# The change in volume per atom, substitution energy and distance to the site's neighbours of nitrogen-doped crystals that contain carbon from calculation

Below are the change in volume per atom, substitution energy and distance to the site's neighbours of 10 nitrogen-doped crystals that contain carbon. They were calculated, not measured. The method was PET-MAD-S 1.6, and the program was UPET.

\begin{tabular}{lrrrrr}
\hline
crystal & crystal structure & defect & change in volume (\%) & substitution energy (eV) & mean distance to neighbours (Å) \\
\hline
Zr2Al4C5 & R-3m & N-doped, cell of 33 atoms & -0.856 & -3.3 & 2.05 \\
Y2H2C & P-3m1 & N-doped, cell of 30 atoms & -1.411 & -3.2 & 2.49 \\
Zr2AlC & P6\_3/mmc & N-doped, cell of 32 atoms & -0.688 & -2.0 & 2.29 \\
Ti4AlInC2 & P-6m2 & N-doped, cell of 32 atoms & -0.725 & -2.0 & 2.10 \\
Zr2SnC & P6\_3/mmc & N-doped, cell of 32 atoms & -0.570 & -1.6 & 2.31 \\
WSiC2 & P3m1 & N-doped, cell of 32 atoms & -0.726 & -1.6 & 1.91 \\
TaSiC2 & P3m1 & N-doped, cell of 32 atoms & -0.768 & -1.5 & 2.04 \\
ZrTa5C6 & P-3m1 & N-doped, cell of 48 atoms & -0.223 & -1.5 & 2.31 \\
HfTa3C4 & Pm-3m & N-doped, cell of 32 atoms & -0.081 & -1.3 & 2.30 \\
V2AlC & P6\_3/mmc & N-doped, cell of 32 atoms & -0.483 & -1.3 & 2.00 \\
\hline
\end{tabular}

No crystal in the table exceeds the change in volume per atom of N-doped HfTa3C4, which is -0.081 %. None falls below that of N-doped Y2H2C, which is -1.411 %. The table shows a tendency. A higher substitution energy usually comes with a larger change in volume per atom. N-doped TaSiC2 and N-doped Zr2AlC go against this tendency. N-doped TaSiC2 has the higher substitution energy, -1.5 eV against -2.0 eV. Yet its change in volume per atom is smaller, -0.768 % against -0.688 %.